For 14 crystals of four elements, the following table gives the maximum atomic spin moment and volume per atom. These values come from calculations with BLYP, carried out in SIESTA 5.4.2.

\begin{tabular}{lrrr}
\hline
crystal & structure & max. spin moment of an atom (μB) & volume per atom (Å³) \\
\hline
Cs2MnSnTe4 & Fddd & 4.6 & 46.525 \\
Rb2NaFeF6 & Fm-3m & 4.1 & 16.123 \\
Cs2NaFeF6 & Fm-3m & 4.1 & 17.594 \\
Mn2CoSnO6 & R3 & 4.1 & 11.210 \\
Mn2CdSnO6 & R3 & 4.0 & 12.387 \\
MnCoNiPt & Pmmm & 3.4 & 13.380 \\
FeCoNiPt & Pmmm & 2.9 & 13.056 \\
Cs2NaCrF6 & Fm-3m & 2.7 & 17.419 \\
K2NaCrF6 & Fm-3m & 2.7 & 14.958 \\
K2VCS & P-6m2 & 1.7 & 24.330 \\
Ti2TaVO8 & Immm & 1.6 & 11.230 \\
TiHClO & Pmm2 & 1.4 & 13.812 \\
CsRbVF6 & F-43m & 0.9 & 20.470 \\
ZnIn4CuO8 & F-43m & 0.6 & 13.954 \\
\hline
\end{tabular}

No clear trend emerges when the maximum atomic spin moment is set against the volume per atom for the crystals listed here. The 4 crystals that contain caesium have a mean volume per atom of 25.502 Å³, compared with 14.444 Å³ for the remaining ones.